Crystals of the Cu3Au type: formation energy, lattice parameter a and minimum optical phonon frequency

The unnamed code was used with HSE06 for all entries. The table holds formation energy, lattice parameter a and minimum optical phonon frequency. It covers 11 crystals of the Cu3Au type.

```
crystal,formation energy (eV/atom),a (Å),min. optical phonon at Γ (cm⁻¹)
TiIr3,-0.86,3.83,133.32
Al3Pt,-0.53,3.91,98.60
TiNi3,-0.41,3.57,185.65
TiAl3,-0.41,3.96,268.60
Fe3Pt,-0.28,3.78,134.76
FeNi3,-0.25,3.56,212.95
Fe3As,-0.19,3.74,184.94
VAu3,-0.14,4.12,74.17
CoCu3,0.00,3.66,168.29
CoAg3,0.07,4.05,108.68
PtRu3,0.08,3.79,138.72
```

Among these crystals, PtRu3 has the highest formation energy. TiIr3 has the lowest one. In this set, the minimum optical phonon frequency does not follow the formation energy in any clear way. 3 of the crystals contain titanium. Their mean formation energy is -0.56 eV/atom. For the others it is -0.15 eV/atom.